GPAW calculations with LDA give the volume per atom, band gap and lattice parameter c listed here for 7 crystals of space group P-42m that contain phosphorus. Mean atomic mass is fixed by the formula, so it is not a result of these calculations.

```
crystal    mean atomic mass (u)  volume per atom (Å³)  band gap (eV)  c (Å)
AlGa2BP4                  37.64                17.614            1.0   5.16
Al2GaInP4                 45.30                21.124            1.5   5.51
Al4SbAsP2                 45.82                22.540            0.5   5.65
Al4SbAs2P                 51.31                23.165            0.6   5.70
Ga4SbAs2P                 72.68                22.987            0.2   5.68
In4SbAsP2                 89.74                27.250            0.0   6.03
In4SbAs2P                 95.23                28.003            0.0   6.06
```

In4SbAs2P has the largest lattice parameter c in the table, 6.06 Å, and AlGa2BP4 the smallest, 5.16 Å. Every crystal holds the same rank in volume per atom as in lattice parameter c. In the series Al4SbAs2P 5.70 Å, Ga4SbAs2P 5.68 Å, In4SbAs2P 6.06 Å, one element moves down its group, but the lattice parameter c neither rises nor falls throughout. As usual for LDA, the calculated band gaps are likely smaller than measured values.